Results for crystals of space group Cm that contain nitrogen: minimum optical phonon frequency, Debye temperature and formation energy

For each of 18 crystals of space group Cm that contain nitrogen, the table gives minimum optical phonon frequency, Debye temperature and formation energy. Values are results of PET-OMAD-S calculations carried out with UPET 0.3.1.

| crystal | min. optical phonon at Γ (cm⁻¹) | elastic Debye temperature (K) | formation energy (eV/atom) |
|---|---|---|---|
| In4As2PN | 34 | 256 | −0.029 |
| Al2B3P4N | 45 | 439 | −0.194 |
| Y2Sc3AlN6 | 77 | 717 | −1.755 |
| YGaN2 | 79 | 398 | −0.975 |
| Y3Al3In2N8 | 87 | 564 | −0.993 |
| ScGa4InN6 | 95 | 507 | −0.663 |
| Sc3Al2InN6 | 98 | 526 | −1.331 |
| YAl2InN4 | 103 | 403 | −0.975 |
| Sc4GaInN6 | 107 | 679 | −1.361 |
| Y2ScInN4 | 112 | 557 | −1.388 |
| HfNb5C3N3 | 116 | 603 | −1.042 |
| Zr2AlWN4 | 124 | 528 | −1.091 |
| HfTiCN | 124 | 624 | −1.481 |
| Zr2WMoN4 | 141 | 607 | −1.037 |
| MgHfAl4N6 | 175 | 627 | −1.433 |
| TaWCN | 195 | 583 | −0.702 |
| MgZrAl4N6 | 196 | 705 | −1.408 |
| MgAl4GeN6 | 200 | 790 | −1.200 |

In4As2PN has the highest formation energy in this set (−0.029 eV/atom). The lowest value is that of Y2Sc3AlN6 (−1.755 eV/atom). A higher formation energy mostly goes with a lower Debye temperature in this set. MgAl4GeN6 and HfTiCN do not follow this tendency. MgAl4GeN6 has the higher formation energy (−1.200 eV/atom against −1.481 eV/atom), but its Debye temperature (790 K) is higher than that of HfTiCN (624 K).